The table below lists the distance to the site's neighbours, change in volume per atom and substitution energy of 11 aluminium-doped crystals, as calculated with MACE-MPA-0 in MACE.

```
crystal     crystal structure                      defect  mean distance to neighbours (Å)  change in volume (%)  substitution energy (eV)
GeSn3O8                  Cmmm  Al-doped, cell of 24 atoms                            1.960                -3.753                     -2.06
MgTe                 wurtzite  Al-doped, cell of 36 atoms                            2.707                -1.471                      1.65
Ge7Sn                    Amm2  Al-doped, cell of 32 atoms                            2.473                -1.175                     -0.05
NaSnP                  P6_3mc  Al-doped, cell of 24 atoms                            2.379                -0.786                      0.01
ZnCd3O4                 P-43m  Al-doped, cell of 32 atoms                            1.806                -0.783                     -4.13
GeSn                 wurtzite  Al-doped, cell of 36 atoms                            2.540                -0.533                      0.11
SiGe2C                   P3m1  Al-doped, cell of 32 atoms                            2.165                 0.166                     -0.14
Mn3Ge                P6_3/mmc  Al-doped, cell of 24 atoms                            2.574                 0.261                     -0.04
Si3Ge4Sn2C               Imm2  Al-doped, cell of 30 atoms                            2.463                 0.708                      0.04
Si3Ge                    P3m1  Al-doped, cell of 36 atoms                            2.465                 0.827                      0.37
Co2NiSi6                P-3m1  Al-doped, cell of 36 atoms                            2.499                 2.088                      3.00
```

For most entries, a larger distance to the site's neighbours is accompanied by a higher substitution energy. Al-doped Mn3Ge and Al-doped Si3Ge run against this tendency. Although Al-doped Mn3Ge has the larger distance to the site's neighbours (2.574 Å, compared with 2.465 Å for Al-doped Si3Ge), its substitution energy of -0.04 eV is lower than the 0.37 eV of Al-doped Si3Ge. Another deviation is observed for Al-doped Ge7Sn relative to Al-doped NaSnP. The distance to the site's neighbours of Al-doped Ge7Sn is larger (2.473 Å versus 2.379 Å), whereas the substitution energy of Al-doped Ge7Sn, at -0.05 eV, is lower than that of Al-doped NaSnP, at 0.01 eV. A similar distance to the site's neighbours does not imply a similar substitution energy: Al-doped Ge7Sn and Al-doped Co2NiSi6, at 2.473 Å and 2.499 Å, have a substitution energy of -0.05 eV and 3.00 eV respectively. Al-doped Co2NiSi6 is found to have the highest substitution energy in the table (3.00 eV), while Al-doped ZnCd3O4 has the lowest (-4.13 eV).

The defects are neutral, and their energies refer to atoms exchanged with the pure elements.